# Results for crystals that contain yttrium: c-axis Drude plasma energy and elastic constant C44

Here are 10 crystals that contain yttrium with their c-axis Drude plasma energy and elastic constant C44, calculated with PBEsol using the unnamed code.

| crystal | structure | c-axis Drude plasma energy (eV) | C44 (GPa) |
|---|---|---|---|
| Y3Mg2Zn | P-3m1 | 2.56 | 21.46 |
| Y3Mg2Sn | P-3m1 | 3.01 | 25.32 |
| Y3Mg2In | P-3m1 | 2.52 | 25.71 |
| Y3Mg2Al | P-3m1 | 2.91 | 27.07 |
| YAg2B2C | I4/mmm | 4.69 | 34.92 |
| Y3Zn2Pd | P4/mmm | 2.68 | 41.93 |
| YGa2 | P6/mmm | 4.29 | 62.90 |
| YPd2Si2 | I4/mmm | 6.76 | 72.28 |
| YZrN2 | R-3m | 6.42 | 170.10 |
| YB2 | P6/mmm | 4.80 | 172.24 |

The highest c-axis Drude plasma energy belongs to YPd2Si2 (6.76 eV), while Y3Mg2In has the lowest (2.52 eV). There is a tendency for a higher elastic constant C44 to come with a higher c-axis Drude plasma energy. Compare Y3Zn2Pd with Y3Mg2Sn. The elastic constant C44 of Y3Zn2Pd is higher (41.93 GPa against 25.32 GPa), and still its c-axis Drude plasma energy of 2.68 eV is lower than that of Y3Mg2Sn, which is 3.01 eV. A mean c-axis Drude plasma energy of 2.75 eV holds for the 4 crystals that contain magnesium, compared with 4.94 eV for the others.